## Crystals of three elements: elastic constant C11 and mean nearest-neighbour distance

Here are 17 crystals of three elements together with their elastic constant C11 and mean nearest-neighbour distance. These values are calculated, not measured: the method is SevenNet-0, and the program is SevenNet 0.13.0.

```
crystal          structure  C11 (GPa)  mean nearest-neighbour distance (Å)
GaAgO2                R-3m     196.93                                2.050
LiTaO2            P6_3/mmc     273.21                                2.143
CaSnO3    cubic perovskite     291.30                                2.202
ZrNbN2              P4/nmm     407.80                                2.203
Ta3W2N5              P-6m2     467.77                                2.205
HfWN2                P-3m1     553.53                                2.209
ZrSiS4            I4_1/amd      95.03                                2.214
LuYO3                P-3m1     248.29                                2.255
Zr2HfN3              P-3m1     392.51                                2.279
Fe6Ge2B              P-62m     206.43                                2.285
HfNbCl6              Fm-3m      93.05                                2.445
GaInSe3                R3c      47.19                                2.471
TaNb2Ru3            P4/mmm     217.91                                2.724
Mn2FePd9            P4/mmm     131.66                                2.758
Ag6AuPd             P4/mmm     116.32                                2.913
Ca2Hg3Sn              R-3m      62.72                                3.184
La3ScIn4              I4mm      58.96                                3.194
```

As a rule, a larger mean nearest-neighbour distance tends to come with a lower elastic constant C11 in this table, though not in every case. A departure from this is found for Zr2HfN3 and GaAgO2. Although the mean nearest-neighbour distance of Zr2HfN3 is larger (2.279 Å versus 2.050 Å), its elastic constant C11 is higher (392.51 GPa versus 196.93 GPa). The same kind of exception turns up again for TaNb2Ru3 and ZrSiS4. Here TaNb2Ru3 has the larger mean nearest-neighbour distance, 2.724 Å against 2.214 Å for ZrSiS4, yet its elastic constant C11 of 217.91 GPa is higher than the 95.03 GPa found for ZrSiS4.